**Crystals that contain tellurium: band gaps**

I used GPAW with LDA to calculate the band gaps of 13 crystals that contain tellurium, and the table lists the results. All structures had first been relaxed using HSE06. The mean atomic mass is fixed by the formula of each crystal and is therefore not a calculated result.

```
crystal             mean atomic mass (u)  band gap (eV)
TeO2 (P2_12_12_1)                     53            3.0
TeO2 (P4_12_12)                       53            2.8
AlGaTeS2 (P4_3)                       58            2.2
In6Te2SeS12 (I4/m)                    67            1.3
Mg5TeSe4 (I4/m)                       57            1.3
AlCuTe2 (I-42d)                       86            0.9
SiTe2 (P4_12_12)                      94            0.7
Ge3PbTe4 (Cm)                        117            0.5
Lu2GeTe (I-42d)                      138            0.4
Lu4GeSnTe2 (I-4)                     143            0.3
Ga2Cu2Te3S (C2)                       85            0.2
Ge2Bi2Te5 (Cm)                       133            0.2
In2GeTe (I-42d)                      107            0.0
```

The table shows a general trend of lower mean atomic masses in crystals with larger band gaps. Ge3PbTe4 does not fit this tendency: its band gap is larger than that of Ga2Cu2Te3S (0.5 eV against 0.2 eV), yet its mean atomic mass is higher (117 u against 85 u). Another case I found runs against the trend as well. For Lu2GeTe the band gap is 0.4 eV and for In2GeTe it is 0.0 eV, so Lu2GeTe has the larger band gap. Even so, the mean atomic mass of Lu2GeTe, 138 u, is higher than that of In2GeTe, 107 u. TeO2 (P2_12_12_1) has the largest band gap in the table, at 3.0 eV, while In2GeTe has the smallest, at 0.0 eV. Taking the 5 crystals that contain germanium as a group, I obtain a mean band gap of 0.3 eV, against 1.6 eV for all other entries.